We calculated band gap and density for 10 crystals of the NiAs type with PBEsol. VASP was used for all runs. The results are listed below.

\begin{tabular}{lrr}
\hline
crystal & band gap (eV) & density (g/cm³) \\
\hline
WSb & 0.0 & 12.0 \\
BBi & 0.0 & 10.0 \\
HfSi & 0.0 & 8.8 \\
NiGe & 0.0 & 8.0 \\
CuI & 0.5 & 7.1 \\
TiTe & 0.0 & 7.0 \\
SrO & 3.0 & 5.1 \\
NaI & 3.5 & 3.8 \\
BeS & 1.4 & 2.8 \\
KCl & 5.0 & 2.0 \\
\hline
\end{tabular}

Where the density is higher, the band gap is mostly smaller. CuI and TiTe go against this tendency. CuI has the higher density of the two (7.1 g/cm³ against 7.0 g/cm³). Yet its band gap is larger: 0.5 eV against 0.0 eV.